**Point defects in crystals that contain niobium: calculated change in volume per atom, distance to the site's neighbours and density of states near the Fermi level**

The following table summarizes the change in volume per atom, distance to the site's neighbours and density of states near the Fermi level of 6 point defects in crystals that contain niobium, as calculated with the unnamed plane-wave code at the r2SCAN+D3(BJ)-ATM level.

```
crystal    crystal structure                     defect  change in volume (%)  mean distance to neighbours (Å)  DOS within 0.4 eV of the Fermi level (states/eV per atom)
NbRu3             Cu3Au type                     25% Zr                  1.46                           2.8011                                                        1.1
NbSiC2                P6_3mc  N-doped, cell of 32 atoms                 −0.58                           1.9755                                                        0.4
HfNbCN                   R3m                   14.3% Zr                  0.25                           2.2831                                                        0.3
NbMoSe2S2              P-6m2                   5.56% Bi                  1.14                           2.8577                                                        0.4
Nb3S4                 P6_3/m  P-doped, cell of 28 atoms                  0.08                           2.5346                                                        0.4
NbS2               CdI2 type                   2.78% Se                  0.65                           2.6479                                                        0.5
```

A tendency for the change in volume per atom to be larger in crystals whose distance to the site's neighbours is larger can be seen in the table. A deviation is observed for NbMoSe2S2 with 5.56% Bi compared with NbRu3 with 25% Zr. Its distance to the site's neighbours is larger (2.8577 Å against 2.8011 Å), but its change in volume per atom (1.14 %) is smaller than that of NbRu3 with 25% Zr (1.46 %).